I have now computed lattice parameter a and Debye temperature for 12 crystals of space group Im-3m that contain germanium with PET-OMat-S, running UPET, and the results are collected in the following table.

| crystal | a (Å) | elastic Debye temperature (K) |
|---|---|---|
| Al3Ni4Ge | 5.7862 | 428.83 |
| Ti4Ni7Ge6 | 7.7155 | 390.08 |
| Zr4Ni7Ge6 | 7.9367 | 373.52 |
| Zr4Ir7Ge6 | 8.2356 | 352.85 |
| Ti4Ir7Ge6 | 8.0729 | 350.18 |
| Hf4Ni7Ge6 | 7.8964 | 312.24 |
| Ti4Pd7Ge6 | 8.1630 | 287.08 |
| AlNi4Ge3 | 5.8723 | 224.25 |
| Zr4Pt7Ge6 | 8.3733 | 183.43 |
| InNi4Ge3 | 6.0397 | 175.64 |
| GaNi4Ge3 | 5.9026 | 169.47 |
| Hf4Pt7Ge6 | 8.3381 | 133.38 |

As far as these results go, there is no clear link between lattice parameter a and Debye temperature.